This table holds calculated mean nearest-neighbour distance, density and formation energy for 20 crystals of space group P-3m1. The method was PBEsol, and the program was Quantum ESPRESSO 7.5. The mean atomic mass is not a calculated result. It follows from the formula.

| crystal | mean nearest-neighbour distance (Å) | density (g/cm³) | formation energy (eV/atom) | mean atomic mass (u) |
|---|---|---|---|---|
| Mg3SO2 | 2.24 | 3.193 | -2.150 | 23 |
| NaLiS2 | 2.45 | 2.054 | -0.874 | 24 |
| Al2PN | 2.20 | 3.528 | -0.381 | 25 |
| Sc2TiN3 | 2.17 | 4.781 | -2.070 | 30 |
| RbNa5 | 3.65 | 1.257 | 0.035 | 33 |
| TiAl2 | 2.81 | 3.464 | -0.154 | 34 |
| CaZn2N2 | 2.15 | 5.475 | -0.502 | 40 |
| AlGaAg2O4 | 1.99 | 6.817 | -1.654 | 47 |
| Ti2TaC2N | 2.15 | 8.648 | -1.220 | 52 |
| ZrMoN2 | 2.20 | 8.254 | -1.047 | 54 |
| Zr4Al2CO | 2.44 | 5.660 | -1.102 | 56 |
| Al3CoRh2 | 2.51 | 7.612 | -0.901 | 58 |
| Ca2TiNbSe6 | 2.67 | 4.942 | -1.159 | 69 |
| SrCd2Si2 | 2.74 | 5.070 | -0.026 | 74 |
| Ba2ZrTiSe6 | 2.76 | 5.685 | -1.575 | 89 |
| Ca3Cd2Hg | 3.22 | 5.726 | -0.449 | 91 |
| Cu9Au2Pt | 2.59 | 12.780 | -0.086 | 97 |
| Ag3Au5Sn8 | 2.79 | 10.447 | -0.151 | 141 |
| La3CdHg2 | 3.29 | 9.053 | -0.471 | 155 |
| Ba2SrHg3 | 3.45 | 8.109 | -0.571 | 161 |

The density spans from 1.257 g/cm³ for RbNa5 to 12.780 g/cm³ for Cu9Au2Pt. A higher mean atomic mass usually goes with a higher density in this table. Ba2ZrTiSe6 goes against this. Its mean atomic mass is higher than that of Ti2TaC2N (89 u against 52 u). Yet its density is lower (5.685 g/cm³ against 8.648 g/cm³). Ba2ZrTiSe6 is less dense than Ti2TaC2N, although its atoms are heavier. The reason is volume. The volume per atom of Ba2ZrTiSe6 is 25.9 Å³. For Ti2TaC2N it is 10.1 Å³. Density is mass over volume per atom.